# How films with (101) faces compare: density of states near the Fermi level, maximum atomic spin moment and work function

SIESTA was used to compute the density of states near the Fermi level, maximum atomic spin moment and work function of 14 films with (101) faces with PBE. The table collects the results. The structures themselves were not relaxed here. That was done before, with PBEsol.

| crystal | crystal structure | film | DOS within 0.2 eV of the Fermi level (states/eV per atom) | max. spin moment of an atom (μB) | work function (eV) |
|---|---|---|---|---|---|
| Ba3Mn6As2P4(101) | – | 11 Å, As at the surface | 0.69 | 3.09 | 3.80 |
| LaMn2Si2(101) | I4/mmm | 3.7 Å | 0.84 | 3.02 | 4.50 |
| RbFe2Bi2(101) | I4/mmm | 10.5 Å | 0.56 | 2.65 | 2.59 |
| Co2B(101) | I4/mcm | 4.8 Å | 1.24 | 1.19 | 4.50 |
| BaCr2As2(101) | I4/mmm | 11.5 Å | 0.66 | 3.46 | 3.73 |
| LaCo2P2(101) | I4/mmm | 3.5 Å | 0.94 | 0.43 | 4.16 |
| LaMn2Ge2(101) | I4/mmm | 3.8 Å | 0.85 | 3.40 | 4.37 |
| FePt(101) | P4/mmm | 4.4 Å | 0.94 | 3.19 | 4.69 |
| FeGe2(101) | I4/mcm | 5.6 Å | 0.67 | 1.76 | 4.25 |
| Ba3Mn6Sb2P4(101) | – | 11 Å, Sb at the surface | 0.69 | 3.12 | 4.07 |
| KFe2As2(101) | I4/mmm | 7.1 Å | 0.77 | 2.30 | 3.65 |
| RbFe2As2(101) | I4/mmm | 7.2 Å | 0.76 | 2.44 | 3.49 |
| FeNi(101) | P4/mmm | 6.1 Å | 0.87 | 2.85 | 4.72 |
| BaMn2P2(101) | – | 11 Å, P at the surface | 0.66 | 2.97 | 3.66 |

- The density of states near the Fermi level ranges from 0.56 states/eV per atom for RbFe2Bi2(101) up to 1.24 states/eV per atom for Co2B(101).
- There is a clear trend. A larger work function tends to come with a higher density of states near the Fermi level. A few crystals may break it.
- FeGe2(101) and KFe2As2(101) go against the trend. The work function is 4.25 eV for FeGe2(101) and 3.65 eV for KFe2As2(101). But the density of states near the Fermi level is 0.67 states/eV per atom for FeGe2(101) and 0.77 states/eV per atom for KFe2As2(101), so it is lower for FeGe2(101).
- Likewise, compare LaMn2Si2(101) with LaCo2P2(101). The work function is 4.50 eV for LaMn2Si2(101) and 4.16 eV for LaCo2P2(101). The density of states near the Fermi level is 0.84 states/eV per atom for LaMn2Si2(101) and 0.94 states/eV per atom for LaCo2P2(101). Here the crystal with the larger work function has the density of states near the Fermi level that is lower.
- On average, the density of states near the Fermi level is 0.68 states/eV per atom for the 4 crystals that contain barium, and 0.84 states/eV per atom for the others.